For 16 point defects in crystals that contain gallium, the maximum shift of a host atom, defect formation energy and outward shift of the neighbours were obtained from PBEsol calculations carried out in VASP, and the results are compiled below.

```
crystal	crystal structure	defect	max. shift of a host atom (Å)	defect formation energy (eV)	mean outward shift of neighbours (Å)
Al2Ga4As3P3	Pm	Ga-on-Al antisite (site 2 of 2), cell of 24 atoms	0.0	0.310	-0.003
GaAlP2	P-4m2	P-on-Al antisite, cell of 32 atoms	0.0	3.046	0.035
AlGa3P4	P-43m	P-on-Ga antisite, cell of 32 atoms	0.0	2.665	0.038
Ga2AsP	F-43m	P-on-Ga antisite (next to 4 P), cell of 32 atoms	0.0	2.583	0.020
Al2GaInP4	P3m1	P-on-In antisite, cell of 32 atoms	0.1	1.665	-0.083
GaCuSe2	I-42d	Ga vacancy, cell of 31 atoms	0.2	2.374	-0.163
AlGaIn2N4	P3m1	In-on-Ga antisite (site 2 of 2), cell of 48 atoms	0.2	0.968	0.161
Ga5InN6	Cm	In-on-Ga antisite (site 5 of 5), cell of 36 atoms	0.2	1.550	0.154
GaSb	zinc blende	Ga-on-Sb antisite, cell of 32 atoms	0.2	1.333	-0.186
GaCd2AgSe4	Pmn2_1	Ag vacancy, cell of 31 atoms	0.3	0.984	-0.181
AlGa2PN2	P3m1	Ga vacancy (site 2 of 4), cell of 35 atoms	0.3	3.156	0.205
GaCuS2	P4/mmm	S-on-Cu antisite, cell of 32 atoms	0.3	1.383	0.047
AlGa3As2N2	Cmm2	As-on-Ga antisite (site 1 of 2), cell of 32 atoms	0.3	1.253	0.287
Al3Ga4As7	C2	Al vacancy (site 1 of 2), cell of 27 atoms	0.3	3.652	-0.292
Ga3In3AsP5	P3m1	P vacancy (site 4 of 5), cell of 35 atoms	0.4	2.340	-0.260
Ga2PN	R3m	Ga vacancy (next to 3 N and 1 P), cell of 27 atoms	0.4	2.939	0.251
```

The upper end of the defect formation energy range is occupied by the Al vacancy in Al3Ga4As7 (3.652 eV) and the lower end by the Ga-on-Al antisite in Al2Ga4As3P3 (0.310 eV). A clear connection between maximum shift of a host atom and defect formation energy cannot be established from these data.

All defects are neutral. Their energies are given with respect to exchange of atoms with the pure elements.